**Transverse speed of sound, longitudinal speed of sound and bulk modulus across crystals that contain hafnium**

Below are calculated transverse speed of sound, longitudinal speed of sound and bulk modulus for 11 crystals that contain hafnium. Method: PBEsol, program: unnamed code.

| crystal | structure | transverse speed of sound (km/s) | longitudinal speed of sound (km/s) | bulk modulus (GPa) |
|---|---|---|---|---|
| BaHfZn2 | P4/mmm | 1.9 | 3.4 | 57.2 |
| HfTa | Cmmm | 1.6 | 3.6 | 150.7 |
| HfWSi | Ima2 | 2.9 | 5.2 | 209.4 |
| Li5HfAs2N | P4/mmm | 3.2 | 5.3 | 68.2 |
| SrHf2PbO6 | Imm2 | 3.0 | 5.5 | 165.2 |
| HfSi2 | Cmcm | 3.5 | 5.8 | 139.1 |
| HfSi2 | Fddd | 3.7 | 6.0 | 147.7 |
| HfTa2CN2 | P3m1 | 3.4 | 6.1 | 320.7 |
| Hf3TiN4 | Cmmm | 3.8 | 6.5 | 279.8 |
| HfTa2Nb2C5 | Imm2 | 4.4 | 7.2 | 314.6 |
| ZrHf2TiC2N2 | P4/mmm | 4.4 | 7.3 | 260.2 |

The bulk modulus runs from 57.2 GPa for BaHfZn2 up to 320.7 GPa for HfTa2CN2. As a rule, though with exceptions, the longitudinal speed of sound is higher where the bulk modulus is higher. This does not hold for HfWSi and HfSi2 (Cmcm), though: the bulk modulus of HfWSi is higher (209.4 GPa compared with 139.1 GPa), yet its longitudinal speed of sound is lower than that of HfSi2 (Cmcm) (5.2 km/s compared with 5.8 km/s). The 3 crystals that contain carbon have a mean bulk modulus of 298.5 GPa, the others one of 152.2 GPa.

One caveat: these calculations say nothing about whether every crystal here can be made, and some are known only on paper.